**How point defects in crystals that contain nitrogen differ in change in volume per atom and distance to the site's neighbours**

Collected below are 7 point defects in crystals that contain nitrogen and their change in volume per atom and distance to the site's neighbours, each value the result of an HSE12s calculation in the unnamed plane-wave code.

| crystal | crystal structure | defect | change in volume (%) | mean distance to neighbours (Å) |
|---|---|---|---|---|
| B7P2N5 | R3m | 3.57% Si | 0.0 | 1.769 |
| AlN | wurtzite | Ni-doped, cell of 72 atoms | 0.2 | 1.922 |
| NbN | WC type | Fe-doped, cell of 36 atoms | −0.6 | 2.254 |
| Hf4InN3 | P6_3/mmc | O-doped, cell of 48 atoms | 0.1 | 2.297 |
| TiN | rock salt | Ba-doped, cell of 54 atoms | 4.2 | 2.390 |
| WN | WC type | As-doped, cell of 36 atoms | 4.2 | 2.395 |
| Ti2InN | P6_3/mmc | Cd-doped, cell of 32 atoms | 0.3 | 3.013 |

- Looking at distance to the site's neighbours alone, Cd-doped Ti2InN leads with 3.013 Å, and B7P2N5 with 3.57% Si trails with 1.769 Å.
- As a rule, distance to the site's neighbours and change in volume per atom rise together in this table.
- Cd-doped Ti2InN and Ba-doped TiN go against this tendency. Cd-doped Ti2InN has the larger distance to the site's neighbours (3.013 Å against 2.390 Å), yet its change in volume per atom is smaller than that of Ba-doped TiN: 0.3 % compared with 4.2 %.